## A survey of band gap, work function and surface energy in films with (11-20) faces

Calculations with r2SCAN+rVV10 in the unnamed plane-wave code supplied the band gap, work function and surface energy for the 16 films with (11-20) faces listed here.

| crystal | crystal structure | film | band gap (eV) | work function (eV) | surface energy (J/m²) |
|---|---|---|---|---|---|
| MoGeO2(11-20) | R-3m | 4.2 Å | 0.00 | 3.838 | 1.49 |
| AuPt(11-20) | WC type | 9.7 Å | 0.00 | 5.238 | 1.84 |
| LaY4N5(11-20) | R-3m | 5.3 Å | 0.00 | 2.670 | 2.65 |
| LaI(11-20) | NiAs type | 9.9 Å | 0.00 | 2.314 | 0.78 |
| InCu2Sb(11-20) | P-6m2 | 12.6 Å | 0.00 | 4.514 | 1.08 |
| Al3Ni2(11-20) | P-3m1 | 6.0 Å | 0.00 | 4.816 | 2.06 |
| CoPtSi4(11-20) | R-3m | 7.8 Å | 0.00 | 5.162 | 1.74 |
| ThAl2(11-20) | P6/mmm | 8.8 Å | 0.00 | 4.195 | 1.71 |
| LiOsO3(11-20) | R-3c | 5.1 Å | 0.00 | 5.116 | 1.62 |
| SiC2(11-20) | P3m1 | 7.3 Å | 0.00 | 4.898 | 2.67 |
| NbN(11-20) | WC type | 14.6 Å | 0.00 | 4.236 | 3.54 |
| Ta2BP(11-20) | R-3m | 5.0 Å | 0.00 | 4.603 | 2.84 |
| TaWC(11-20) | P3m1 | 6.1 Å | 0.00 | 4.070 | 4.00 |
| LiNiSO(11-20) | P3m1 | 4.5 Å | 0.00 | 5.206 | 1.02 |
| Co2NiSi6(11-20) | P-3m1 | 7.5 Å | 0.00 | 5.145 | 2.06 |
| Ti2CoNi2Si4(11-20) | P3m1 | 5.8 Å | 0.00 | 4.477 | 2.38 |

In this table, the surface energy and the work function show no clear relation to each other. LaY4N5(11-20) and SiC2(11-20) have nearly the same surface energy, 2.65 J/m² and 2.67 J/m², but clearly different work functions: 2.670 eV and 4.898 eV. The spread in surface energy is bounded by LaI(11-20), at 0.78 J/m², and TaWC(11-20), at 4.00 J/m².